Crystals with the cubic perovskite structure: computed band gap and lattice parameter a

Below are 15 crystals with the cubic perovskite structure with their band gap and lattice parameter a. The values were calculated with PBEsol, using SIESTA. The mean atomic mass in the table is not a calculated result. It follows from the formula.

| crystal | mean atomic mass (u) | band gap (eV) | a (Å) |
|---|---|---|---|
| NaMgF3 | 20.86 | 5.914 | 3.93 |
| GeSiO3 | 29.74 | 2.408 | 3.59 |
| LaInO3 | 60.35 | 2.099 | 4.14 |
| HfGeO3 | 59.82 | 1.421 | 4.06 |
| YAlRh3 | 84.92 | 0.000 | 4.47 |
| CsZnH3 | 40.26 | 0.000 | 4.06 |
| NiHgF3 | 63.26 | 0.000 | 3.95 |
| SrMnO3 | 38.11 | 0.000 | 3.79 |
| MgMnO3 | 25.45 | 0.000 | 3.68 |
| LuVO3 | 54.78 | 0.000 | 3.76 |
| RbHgH3 | 57.82 | 0.000 | 4.11 |
| BaRuO3 | 57.28 | 0.000 | 3.99 |
| MgNbO3 | 33.04 | 0.000 | 3.97 |
| CsTlI3 | 143.60 | 0.000 | 6.09 |
| KCdI3 | 106.44 | 0.000 | 5.90 |

In most cases, the crystal with the higher mean atomic mass also has the larger lattice parameter a. NiHgF3 and CsZnH3 go against this. The mean atomic mass of NiHgF3 is higher (63.26 u against 40.26 u), but its lattice parameter a is smaller (3.95 Å against 4.06 Å). Of the crystals, 8 contain oxygen. Their mean lattice parameter a is 3.87 Å, that of the others 4.64 Å.